### Effective hole mass and effective electron mass of crystals that contain oxygen

For 9 crystals that contain oxygen, the table gives the effective hole mass and effective electron mass as calculated with LDA+U. The calculations were run in SIESTA 5.4.2. These values were computed on structures that had already been relaxed with PBEsol. I added the mean atomic mass for comparison. It comes from the formula, not from the calculations. Whether every one of these crystals can be made is not something these calculations can tell us, and a few exist only on paper.

```
crystal        structure  mean atomic mass (u)  hole mass (mₑ)  electron mass (mₑ)
VMnCuO4             Cmcm                  33.3            1.99               3.198
Mg4GeSnO8           P2/m                  29.8            1.71               0.308
Li2TaAsO6            R-3                  36.6            2.20               0.686
Ba3VMnO8             R3m                  49.7            3.46               1.843
Ca3VO4             Pm-3m                  29.4            2.94               0.916
Li4Ti2SiGeO10      P-4m2                  21.3            1.50               1.757
ZrTiO4            I4_1md                  33.8            2.06               1.049
AgNbO3               R3c                  49.8            1.68               1.011
TiGeO4            Pmn2_1                  30.7            1.57               0.580
```

VMnCuO4 has the largest effective electron mass in the table, 3.198 mₑ, and Mg4GeSnO8 the smallest, 0.308 mₑ. I don't see a clear connection between the effective electron mass and the mean atomic mass in these results. On average, the effective electron mass is 1.986 mₑ for the 3 crystals that contain vanadium and 0.898 mₑ for the remaining ones.